The table below gives the electron mean free path at 300 K and maximum zone-centre phonon frequency without LO shift of 12 crystals that contain aluminium, all calculated with PBEsol in the unnamed plane-wave code.

```
crystal    structure  electron mean free path at 300 K (nm)  max. phonon at Γ, no LO shift (cm⁻¹)
AlMo3           Immm                                    4.2                                373.99
Zr4AlSiN2      P-6m2                                    5.3                                532.64
CaAl2Ga2       P-3m1                                    6.0                                264.40
TiNbAlW         P4mm                                    6.1                                310.34
TaAlCoRh        P4mm                                    7.5                                341.92
Ta2Al3Pt        R-3m                                    8.5                                549.46
Ti3Al2WC2       P3m1                                    9.2                                699.82
Al5Cu         I4/mcm                                   11.0                                371.58
Al3CuAg         P3m1                                   12.0                                336.02
Al7Ag          Fm-3m                                   12.7                                330.48
Al2CuPt         P3m1                                   13.6                                367.18
Nb2Al3Pt    P6_3/mmc                                   16.5                                532.97
```

- The electron mean free path at 300 K is longest for Nb2Al3Pt, at 16.5 nm, and shortest for AlMo3, at 4.2 nm.
- There is no obvious link between the electron mean free path at 300 K and the maximum zone-centre phonon frequency without LO shift here.
- The mean electron mean free path at 300 K is 12.9 nm for the 3 crystals that contain platinum and 8.2 nm for all the others.